**Table of change in volume per atom and maximum gap near the Fermi level for point defects in crystals that contain tantalum**

For 11 point defects in crystals that contain tantalum, the change in volume per atom and maximum gap near the Fermi level were calculated with PBEsol in VASP and collected in the table below.

| crystal | crystal structure | defect | change in volume (%) | max. gap near the Fermi level (eV) |
|---|---|---|---|---|
| NaLiTaNbO6 | R3 | Mg-doped, cell of 40 atoms | -0.1 | 2.9 |
| TaAlO4 | Cmmm | Zn-doped, cell of 24 atoms | 2.4 | 2.1 |
| NaLiTa2O6 | R3 | Cd-doped, cell of 40 atoms | 1.8 | 3.0 |
| TaCu3S4 | P-43m | Cd-doped, cell of 32 atoms | 2.9 | 1.7 |
| Ta2O5 | Pbam | Nb-doped, cell of 28 atoms | 0.0 | 2.9 |
| TaNbN2 | Imm2 | 20% Zr | 1.1 | 0.4 |
| YTaO4 | P2/c | 12.5% P | 18.0 | 1.0 |
| Li2Ta2PbO7 | I4/mmm | Zn-doped, cell of 24 atoms | 0.6 | 2.5 |
| LuYTa2O8 | P2 | Hf-doped, cell of 24 atoms | 0.0 | 3.9 |
| LiTaO3 | R3c | 4.17% N | 0.5 | 2.2 |
| KTaO3 | cubic perovskite | 14.3% Ba | 1.1 | 2.2 |

A larger maximum gap near the Fermi level tended to go with a smaller change in volume per atom in this table. Cd-doped NaLiTa2O6 and LiTaO3 with 4.17% N did not fit this. The maximum gap near the Fermi level of Cd-doped NaLiTa2O6 was larger (3.0 eV against 2.2 eV), but its change in volume per atom, 1.8 %, was larger than the 0.5 % of LiTaO3 with 4.17% N. The change in volume per atom ranged from -0.1 % for Mg-doped NaLiTaNbO6 to 18.0 % for YTaO4 with 12.5% P.